# Mean nearest-neighbour distance, ionisation energy, minimum direct gap and electron affinity across films that contain oxygen, as calculated

Each of the 10 films that contain oxygen in this table has its mean nearest-neighbour distance, ionisation energy, minimum direct gap and electron affinity from a PBEsol calculation run in VASP.

```
crystal,crystal structure,film,mean nearest-neighbour distance (Å),ionisation energy (eV),minimum direct gap (eV),electron affinity (eV)
SiGeO4(100),P2_1,4.4 Å,1.6524,8.4,4.32,4.14
SnO2(100),–,"12 Å, O at the surface",2.0446,8.1,1.47,6.60
TiO2(110),rutile,16.2 Å,1.8909,7.3,1.64,5.70
LuNbO4(001),P2/c,5.2 Å,1.9142,7.3,3.98,3.35
HfGeO4(010),Cmmm,9.9 Å,1.9359,7.0,0.87,6.14
MgSiO3(001),C2/m,22.1 Å,1.7008,6.1,2.80,3.28
TiGeO4(001),P-42_1m,11.8 Å,1.8511,5.9,1.55,4.35
ZrHfO4(010),Pmmn,7.1 Å,2.0062,5.8,3.54,2.37
Mg2ZnO3(001),Immm,9.0 Å,2.0349,4.4,1.34,3.02
K2HgO2(110),I4/mmm,8.3 Å,2.2300,4.2,2.24,1.96
```

K2HgO2(110) has the smallest electron affinity in the set, 1.96 eV, while that of SnO2(100) is the largest, at 6.60 eV. In most rows, ionisation energy and electron affinity move together: a higher ionisation energy usually comes with a larger electron affinity. One pair that goes against it is SiGeO4(100) and HfGeO4(010). Although SiGeO4(100) has the higher ionisation energy, 8.4 eV compared with 7.0 eV, its electron affinity of 4.14 eV is smaller than the 6.14 eV of HfGeO4(010). Comparing LuNbO4(001) with TiGeO4(001) gives one more exception. The higher ionisation energy belongs to LuNbO4(001), at 7.3 eV against 5.9 eV, but its electron affinity of 3.35 eV is still smaller than the 4.35 eV of TiGeO4(001). Similar ionisation energies, 5.9 eV for TiGeO4(001) and 5.8 eV for ZrHfO4(010), go here with clearly different electron affinities, 4.35 eV and 2.37 eV.